### A table of point defects in crystals that contain nitrogen with their maximum gap near the Fermi level and defect formation energy

We calculated the maximum gap near the Fermi level and defect formation energy for 12 point defects in crystals that contain nitrogen with r2SCAN in GPAW 26.7.0. The results are given in the table.

| crystal | crystal structure | defect | max. gap near the Fermi level (eV) | defect formation energy (eV) |
|---|---|---|---|---|
| Si3N4 | I-43d | Si vacancy, cell of 27 atoms | 3.324 | 10.533 |
| Hf2N2O | I4/mmm | N interstitial, cell of 26 atoms | 1.190 | 2.913 |
| B3P2N | Imm2 | B-on-P antisite, cell of 30 atoms | 0.348 | 2.421 |
| Al4In2P5N | Cm | P-on-Al antisite (site 3 of 4), cell of 24 atoms | 0.294 | 2.946 |
| YScAlN3 | Cm | Y vacancy (site 2 of 2), cell of 23 atoms | 0.551 | 8.577 |
| AlBN2 | R3m | B-on-Al antisite, cell of 64 atoms | 3.694 | 0.140 |
| B6PN5 | R3 | B-on-P antisite, cell of 48 atoms | 2.945 | 1.942 |
| MgSiN2 | Pna2_1 | Mg vacancy, cell of 31 atoms | 3.918 | 6.536 |
| SiGe5N8 | R-3m | N vacancy (next to 4 Ge), cell of 27 atoms | 0.907 | 3.192 |
| Cu3N | ReO3 type | Cu vacancy, cell of 31 atoms | 0.255 | 0.555 |
| Zn4Si3GeN8 | P1 | Si vacancy (site 2 of 3), cell of 31 atoms | 1.785 | 10.780 |
| YScAl2N4 | P2/m | Al-on-Y antisite, cell of 32 atoms | 1.415 | 0.849 |

Of all entries, the Mg vacancy in MgSiN2 had the largest maximum gap near the Fermi level (3.918 eV) and the Cu vacancy in Cu3N the smallest maximum gap near the Fermi level (0.255 eV). Knowing the defect formation energy of a crystal in this set did not tell us much about its maximum gap near the Fermi level.

The defects were neutral, and their energies were for atoms exchanged with the pure elements.